**Mean nearest-neighbour distance, transverse speed of sound and Poisson's ratio for a set of crystals that contain cobalt**

This table collects mean nearest-neighbour distance, transverse speed of sound and Poisson's ratio for 7 crystals that contain cobalt, each calculated with PET-OMat-S in UPET 0.3.1.

```
crystal              mean nearest-neighbour distance (Å)  transverse speed of sound (km/s)  Poisson's ratio
Al4CoPtRu2 (P4/mmm)                               2.5618                               3.3             0.28
Ti3NbCo12 (Cmmm)                                  2.5197                               3.3             0.29
Co3Ni2Pd3 (Pmm2)                                  2.5514                               2.7             0.30
CoNi2Cu2Rh (P3m1)                                 2.5077                               2.9             0.31
Cd3CoSeS3 (Amm2)                                  2.4626                               2.1             0.33
CoNi4Pt3Si8 (Pm)                                  2.3261                               2.8             0.33
Ti2Ta2Co5Ni (P4mm)                                2.5629                               2.5             0.34
```

Mean nearest-neighbour distance ranges from 2.3261 Å for CoNi4Pt3Si8 up to 2.5629 Å for Ti2Ta2Co5Ni. The mean nearest-neighbour distance and the Poisson's ratio of these crystals vary independently, as far as the table shows. Al4CoPtRu2 and Ti2Ta2Co5Ni match closely in mean nearest-neighbour distance (2.5618 Å, 2.5629 Å) and still differ clearly in Poisson's ratio (0.28, 0.34).